### Crystals of two elements: computed band gaps

We calculated the band gaps of 13 crystals of two elements. The method was B3LYP, and the program was VASP. The results are in the table. We did not relax the structures here. That had been done earlier with r2SCAN. Unlike the other columns, the mean atomic mass was not computed. It was derived from the formula.

\begin{tabular}{lrrr}
\hline
crystal & structure & mean atomic mass (u) & band gap (eV) \\
\hline
CO2 & P6\_222 & 15 & 8.8 \\
SiO2 & P6\_222 & 20 & 7.8 \\
SiC & zinc blende & 20 & 3.0 \\
AlN & wurtzite & 20 & 6.2 \\
TiO2 & P6\_222 & 27 & 5.2 \\
GaN & wurtzite & 42 & 3.6 \\
CoSi & P2\_13 & 44 & 0.5 \\
GaP & wurtzite & 50 & 2.6 \\
InP & wurtzite & 73 & 1.7 \\
MgTe & zinc blende & 76 & 3.7 \\
GaSb & zinc blende & 96 & 1.0 \\
InSb & zinc blende & 118 & 0.4 \\
PbS & rock salt & 120 & 1.5 \\
\hline
\end{tabular}

We saw a tendency in the table. Where the mean atomic mass was higher, the band gap was mostly smaller. Compare MgTe with CoSi. The mean atomic mass of MgTe was 76 u, that of CoSi was 44 u. The band gap came to 3.7 eV and 0.5 eV. So the band gap of MgTe was larger, against the tendency. Among the crystals that contain oxygen, 3 in all, the band gap averaged 7.3 eV. The remaining crystals averaged 2.4 eV.